We calculate the densities of 19 crystals that contain fluorine with PET-OMat-S+D3(BJ) in UPET and collect the values in the table below. The mean atomic mass does not come from the calculations. It follows from the formula.

```
crystal	density (g/cm³)	mean atomic mass (u)
CsF (P6_3/mmc)	3.80	76.0
AsF5 (I4/m)	3.44	28.3
K2MgFeF6 (C2/m)	3.28	27.2
InF3 (P-3m1)	5.40	43.0
TiF4 (I4/mmm)	3.21	24.8
YF3 (P-3m1)	4.11	36.5
PF5 (I4/m)	2.80	21.0
TaAsF8 (Cmmm)	4.45	40.8
K2MgMnF6 (C2/m)	3.20	27.1
K6CrIrF12 (R-3m)	3.35	35.3
Cs2MnF6 (Fm-3m)	3.92	48.3
K4MgNi3F12 (Im-3m)	3.70	29.2
SnF4 (P2/c)	4.47	38.9
RbMgF3 (cubic perovskite)	4.05	33.4
ZnF2 (Pbcn)	4.86	34.5
NbF5 (I4/m)	3.49	31.3
K2MgNiF6 (P4/mmm)	3.50	27.5
BaF2 (fluorite)	4.78	58.4
PbF4 (I4/mmm)	6.13	56.6
```

PbF4 has the highest density in the table, 6.13 g/cm³, and PF5 the lowest, 2.80 g/cm³. In most pairs of crystals, the one with the higher mean atomic mass also has the higher density. CsF breaks the pattern relative to ZnF2. Its mean atomic mass is higher (76.0 u against 34.5 u), and still its density is lower (3.80 g/cm³ against 4.86 g/cm³). We compare the two factors of the density. The mean atomic mass of CsF is higher, which raises its density, but its volume per atom of 33.1 Å³ exceeds the 11.8 Å³ of ZnF2 by enough that CsF is still the less dense crystal. Averaged over the 5 crystals that contain potassium, the density is 3.41 g/cm³. The remaining crystals average 4.21 g/cm³.